Elastic constant C12 and lattice parameter a computed for crystals of space group P4/mmm that contain fluorine

Below are elastic constant C12 and lattice parameter a of 13 crystals of space group P4/mmm that contain fluorine. All values were calculated with PET-MAD-S 1.6+D3(BJ) using UPET.

| crystal | C12 (GPa) | a (Å) |
|---|---|---|
| Rb2MgZnF6 | 50.3 | 4.06 |
| Al2InF9 | 35.3 | 3.85 |
| Rb2CaZnF6 | 31.2 | 4.31 |
| CsKF2 | 31.2 | 4.04 |
| Cs2CdCl2F2 | 30.4 | 4.72 |
| ScAl2F9 | 28.0 | 3.78 |
| Rb2CdCl2F2 | 23.1 | 4.54 |
| Na4SrTe2F2 | 20.5 | 4.54 |
| Na4SrSe2F2 | 19.6 | 4.33 |
| K4SrSe2F2 | 19.4 | 4.68 |
| Rb4SrSe2F2 | 18.8 | 4.84 |
| Rb2BaZnF6 | 17.6 | 4.74 |
| Rb5PF2 | 7.7 | 5.45 |

- The elastic constant C12 and the lattice parameter a tend to move in opposite directions across the table.
- Cs2CdCl2F2 and Na4SrSe2F2 go against this: Cs2CdCl2F2 has the higher elastic constant C12 (30.4 GPa against 19.6 GPa), yet its lattice parameter a is larger, 4.72 Å against 4.33 Å.
- Mean elastic constant C12: 33.0 GPa for the 3 entries that contain zinc, 23.4 GPa for the rest.